This table covers 7 crystals of space group P31m. Their mean nearest-neighbour distance and band gap were obtained from calculations with PBE in Quantum ESPRESSO.

| crystal | mean nearest-neighbour distance (Å) | band gap (eV) |
|---|---|---|
| Zn5BeO6 | 1.8557 | 1.3 |
| Mg2Zn3CdO6 | 2.0034 | 1.2 |
| AlGa2In3P6 | 2.4320 | 0.8 |
| PdReAs | 2.4547 | 0.0 |
| AlCoMo | 2.4417 | 0.0 |
| AlGa2In3As6 | 2.5373 | 0.0 |
| AlGa2In3Sb6 | 2.7406 | 0.0 |

- The mean nearest-neighbour distance is largest for AlGa2In3Sb6, with 2.7406 Å, and smallest for Zn5BeO6, with 1.8557 Å.
- As the mean nearest-neighbour distance increases, the band gap tends to decrease.
- A close match in mean nearest-neighbour distance between AlGa2In3P6 (2.4320 Å) and PdReAs (2.4547 Å) does not extend to the band gap, which is 0.8 eV and 0.0 eV respectively.
- Along the series AlGa2In3P6 2.4320 Å, AlGa2In3As6 2.5373 Å, AlGa2In3Sb6 2.7406 Å, in which a single element descends one group, each step gives a higher value of the mean nearest-neighbour distance.